This table gives calculated values of the Fermi velocity, formation energy and volume per atom for 7 crystals of space group P-6m2, with every calculation done in the unnamed plane-wave code at the r2SCAN+rVV10 level.

| crystal | mean Fermi velocity (×10⁵ m/s) | formation energy (eV/atom) | volume per atom (Å³) |
|---|---|---|---|
| InCu2Sb | 10.35 | -0.047 | 18.4 |
| ZrWSi2 | 4.21 | -0.212 | 17.2 |
| CdSiN2 | 4.09 | 0.960 | 14.1 |
| Ni2SeS | 3.67 | -0.341 | 14.1 |
| ZnGeN2 | 3.60 | 0.625 | 12.7 |
| Fe2SeS | 2.66 | -0.039 | 13.1 |
| MgSiN2 | 1.67 | 0.386 | 12.9 |

Of all the crystals in the table, InCu2Sb has the largest volume per atom at 18.4 Å³, while ZnGeN2 has the smallest volume per atom at 12.7 Å³. Crystals with a larger volume per atom tend to have a higher Fermi velocity as well, although this is a general tendency and not a strict rule. One exception can be seen when comparing Fe2SeS with ZnGeN2. Although Fe2SeS has the larger volume per atom (13.1 Å³ against 12.7 Å³), its Fermi velocity of 2.66 ×10⁵ m/s is lower than that of ZnGeN2, which is 3.60 ×10⁵ m/s. If the table is split into the 3 crystals that contain nitrogen and the others, the mean volume per atom is 13.2 Å³ for the first group and 15.7 Å³ for the second.